Calculated values: mean nearest-neighbour distance, density and lattice parameter b of crystals of space group Immm

In the following table, 9 crystals of space group Immm are compared by their mean nearest-neighbour distance, density and lattice parameter b, as calculated with PET-OMAD-S+D3(BJ) in UPET. Unlike the other columns, the mean atomic mass is derived from the formula rather than from the calculations.

```
crystal,mean nearest-neighbour distance (Å),mean atomic mass (u),density (g/cm³),b (Å)
Ti3GeO8,1.91,28.69,4.785,6.39
Si3GeO8,1.77,23.74,4.845,5.96
YIn2N3,2.31,60.09,7.767,4.75
YSc4N5,2.22,33.88,4.891,4.53
GeSn3O8,1.96,46.40,6.800,6.59
Hf2GeSnO8,1.96,56.36,8.177,6.62
Hf3GeO8,1.97,61.34,8.867,6.64
Mg6SnTe3S4,2.62,55.40,4.375,5.60
LiC,1.70,9.48,1.448,4.76
```

Among these crystals, Hf3GeO8 shows the highest density (8.867 g/cm³), while LiC shows the lowest (1.448 g/cm³). Across the table, the mean atomic mass is usually higher where the density is higher.

Against this tendency, the mean atomic mass of Si3GeO8 is lower than that of Mg6SnTe3S4, 23.74 u as opposed to 55.40 u, even though Si3GeO8 has the higher density of the two (4.845 g/cm³ as opposed to 4.375 g/cm³). Although its atoms are heavier, Mg6SnTe3S4 is the less dense of the two, because they take up more room: 21.0 Å³ per atom against 8.1 Å³ for Si3GeO8.